# Computed volume per atom, lattice parameter b and Fermi velocity for crystals of space group Cmmm

The table below gives calculated values of the volume per atom, lattice parameter b and Fermi velocity for 8 crystals of space group Cmmm. All calculations used r2SCAN+rVV10 as implemented in VASP.

<table>
<tr><th>crystal</th><th>volume per atom (Å³)</th><th>b (Å)</th><th>mean Fermi velocity (×10⁵ m/s)</th></tr>
<tr><td>ZrHf</td><td>22.3</td><td>5.274</td><td>3.668</td></tr>
<tr><td>TaSi</td><td>15.5</td><td>4.660</td><td>8.864</td></tr>
<tr><td>TaW</td><td>16.7</td><td>4.592</td><td>6.580</td></tr>
<tr><td>NbW</td><td>16.7</td><td>4.552</td><td>7.291</td></tr>
<tr><td>TiW</td><td>15.8</td><td>4.504</td><td>4.133</td></tr>
<tr><td>Nb3Pd</td><td>17.2</td><td>4.419</td><td>4.794</td></tr>
<tr><td>AlW</td><td>15.1</td><td>4.353</td><td>7.658</td></tr>
<tr><td>NbAg</td><td>17.3</td><td>4.321</td><td>5.659</td></tr>
</table>

Crystals with a higher Fermi velocity tend to have a smaller volume per atom. For NbAg and TiW, the trend does not hold: the Fermi velocity is 5.659 ×10⁵ m/s for NbAg and 4.133 ×10⁵ m/s for TiW, whereas the volume per atom is 17.3 Å³ and 15.8 Å³, respectively, so the volume per atom of NbAg is larger. TaSi shows the highest Fermi velocity in the set, 8.864 ×10⁵ m/s, and ZrHf the lowest, 3.668 ×10⁵ m/s.